## Calculated mean nearest-neighbour distance, maximum zone-centre phonon frequency without LO shift and minimum optical phonon frequency of crystals of space group P3m1 that contain phosphorus

For 8 crystals of space group P3m1 that contain phosphorus we tabulate the mean nearest-neighbour distance, maximum zone-centre phonon frequency without LO shift and minimum optical phonon frequency. These are computed results, obtained with PBEsol using VASP.

```
crystal     mean nearest-neighbour distance (Å)  max. phonon at Γ, no LO shift (cm⁻¹)  min. optical phonon at Γ (cm⁻¹)
Ga2PN                                     2.064                                561.59                             88.9
Al3AsPN                                   2.149                                663.75                             74.3
AlGaAsP                                   2.392                                426.58                             50.2
Al2Sb2AsP3                                2.480                                431.44                            -42.7
ZnPbAsP                                   2.485                                289.03                             33.4
Cd2PCl                                    2.529                                298.06                             27.7
MgHg2AsP                                  2.700                                179.21                             32.6
SrCd2SbP                                  2.814                                215.04                             56.9
```

There is a tendency, rather than a strict rule, for a higher maximum zone-centre phonon frequency without LO shift to accompany a smaller mean nearest-neighbour distance. Compare Al3AsPN with Ga2PN. The maximum zone-centre phonon frequency without LO shift is 663.75 cm⁻¹ for Al3AsPN and 561.59 cm⁻¹ for Ga2PN, so Al3AsPN has the higher maximum zone-centre phonon frequency without LO shift, but its mean nearest-neighbour distance is larger: 2.149 Å against 2.064 Å. For the mean nearest-neighbour distance, the extremes are SrCd2SbP (2.814 Å) and Ga2PN (2.064 Å), the former being the largest and the latter the smallest.

The phonon frequencies are listed below. Bear in mind that a negative value represents an imaginary frequency, so a structure with one is not stable in this form.